The table lists the density of states near the Fermi level and Fermi velocity of 8 crystals with the Heusler structure that contain silver, as calculated with PBEsol in FLEUR. The geometries used here had been relaxed with PBE. The column of mean atomic masses is taken from the formulas and does not stem from the calculations.

| crystal | DOS within 0.2 eV of the Fermi level (states/eV per atom) | mean Fermi velocity (×10⁵ m/s) | mean atomic mass (u) |
|---|---|---|---|
| AgAuPb2 | 0.41 | 8.609 | 179.8 |
| InAg2Au | 0.28 | 12.764 | 131.9 |
| LuInAg2 | 0.36 | 7.725 | 126.4 |
| LaInAg2 | 0.41 | 6.224 | 117.4 |
| Zn2AgAu | 0.25 | 14.029 | 108.9 |
| Ni2AgSn | 0.59 | 5.955 | 86.0 |
| LiInAg2 | 0.29 | 12.188 | 84.4 |
| LiAg2Ge | 0.25 | 9.823 | 73.8 |

The Fermi velocity is mostly lower where the density of states near the Fermi level is higher. This tendency is not followed by InAg2Au and LiAg2Ge. Although InAg2Au has the higher density of states near the Fermi level (0.28 states/eV per atom against 0.25 states/eV per atom), its Fermi velocity is higher (12.764 ×10⁵ m/s against 9.823 ×10⁵ m/s). The highest Fermi velocity in the table is found for Zn2AgAu (14.029 ×10⁵ m/s), the lowest for Ni2AgSn (5.955 ×10⁵ m/s). For the 3 crystals that contain gold, the Fermi velocity averages 11.801 ×10⁵ m/s, whereas the remaining crystals average 8.383 ×10⁵ m/s.